For 9 crystals of space group Pmn2_1, the table lists minimum direct gaps. These are calculated values, obtained with LDA in GPAW 26.7.0. These calculations start from structures relaxed earlier with r2SCAN. The mean atomic masses come straight from the chemical formulae rather than from the calculations.

```
crystal  mean atomic mass (u)  minimum direct gap (eV)
Pb2SeS                  131.4                     0.26
GaInAsP                  72.6                     0.30
GaAlAs2                  61.6                     1.03
AlInAsP                  61.9                     1.05
InAlN2                   42.5                     1.09
AlInP2                   50.9                     1.39
ZnBeSe2                  58.1                     2.14
CdSeO4                   42.6                     2.24
AlBN2                    16.5                     4.58
```

The table suggests that the mean atomic mass tends to be lower in crystals whose minimum direct gap is larger, at least as a rule. ZnBeSe2 goes against this: its minimum direct gap is larger than that of InAlN2 (2.14 eV against 1.09 eV), yet its mean atomic mass is higher (58.1 u against 42.5 u).

The mean minimum direct gap is 0.79 eV for the 3 crystals that contain arsenic and 1.95 eV for all the others. AlBN2 has the largest minimum direct gap in the table, at 4.58 eV, and Pb2SeS the smallest, at 0.26 eV.